This entry records the volume per atom and density of 16 crystals of space group R3m. The values came from AM05 calculations run in SIESTA. The column for mean atomic mass came from the chemical formula alone, not from any calculation. Not all of these crystals have necessarily been made. Some exist only on paper, and the calculations did not decide the question.

| crystal | volume per atom (Å³) | mean atomic mass (u) | density (g/cm³) |
|---|---|---|---|
| ZnPbTe2 | 36.91 | 131.9 | 5.937 |
| CdHgTeSe | 32.11 | 129.9 | 6.718 |
| SbAs | 26.04 | 98.3 | 6.271 |
| ZnCd2HgSe2S2 | 25.93 | 89.1 | 5.705 |
| Zn2TeSe | 26.06 | 84.3 | 5.374 |
| Al4InSb4As | 29.42 | 78.5 | 4.428 |
| SrHfO3 | 13.83 | 62.8 | 7.543 |
| ZnCdO2 | 14.02 | 52.4 | 6.213 |
| GeSn3O8 | 27.28 | 46.4 | 2.824 |
| Si6Ge3PbC4 | 14.87 | 45.8 | 5.118 |
| SrZrO3 | 14.22 | 45.4 | 5.298 |
| InBN2 | 10.55 | 38.4 | 6.048 |
| Ca2SeSO2 | 18.92 | 37.2 | 3.265 |
| SrTiO3 | 11.91 | 36.7 | 5.116 |
| Al5AsP4 | 21.25 | 33.4 | 2.608 |
| CaTiO3 | 11.55 | 27.2 | 3.910 |

The volume per atom was largest for ZnPbTe2 (36.91 Å³) and smallest for InBN2 (10.55 Å³). A larger volume per atom tended to go with a higher mean atomic mass in this table.

Al5AsP4 and SrHfO3 were one exception. Although Al5AsP4 had the larger volume per atom (21.25 Å³, against 13.83 Å³ for SrHfO3), its mean atomic mass of 33.4 u was lower than the 62.8 u of SrHfO3. The mean volume per atom was 31.69 Å³ among the 3 crystals that contain tellurium and 18.45 Å³ among the rest.